The following 12 point defects in crystals that contain oxygen were calculated with GAM. The program was VASP. The table shows their maximum atomic spin moment and maximum gap near the Fermi level. A prior relaxation with r2SCAN provided the crystal structures.

| crystal | crystal structure | defect | max. spin moment of an atom (μB) | max. gap near the Fermi level (eV) |
|---|---|---|---|---|
| Bi2SeO2 | I4/mmm | 3.85% Ru | 3.412 | 0.26 |
| TiVO3 | R3c | O vacancy, cell of 39 atoms | 2.286 | 0.36 |
| Ta2NiO6 | P4_2/mnm | Al-doped, cell of 36 atoms | 1.403 | 0.59 |
| YTaO4 | P2/c | Ru-doped, cell of 24 atoms | 1.987 | 0.86 |
| GeO2 | Pbcn | Co-doped, cell of 24 atoms | 3.031 | 1.28 |
| Ga4CdO7 | C2/c | Hg-doped, cell of 24 atoms | 0.410 | 1.56 |
| WSnO5 | C2 | In-doped, cell of 28 atoms | 0.691 | 2.06 |
| Sc3Al3WO12 | R3 | O interstitial, cell of 39 atoms | 0.748 | 2.48 |
| In2Si2O7 | C2/m | Hg-doped, cell of 33 atoms | 0.141 | 2.57 |
| CaWO4 | I4_1/a | Sc-doped, cell of 48 atoms | 0.303 | 3.63 |
| BaAl2O4 | P6_322 | Zn-doped, cell of 42 atoms | 0.143 | 3.74 |
| SiO2 | C2/c | Yb-doped, cell of 36 atoms | 0.732 | 4.86 |

On the whole, the maximum gap near the Fermi level is smaller where the maximum atomic spin moment is larger. This is a tendency, not a law. Not every pair follows this. Yb-doped SiO2 has a maximum atomic spin moment of 0.732 μB, and Hg-doped In2Si2O7 one of 0.141 μB. The maximum gap near the Fermi level of Yb-doped SiO2 is larger, however, at 4.86 eV compared with 2.57 eV. Among these crystals, the maximum gap near the Fermi level of Yb-doped SiO2 is largest, namely 4.86 eV. That of Bi2SeO2 with 3.85% Ru is smallest, namely 0.26 eV.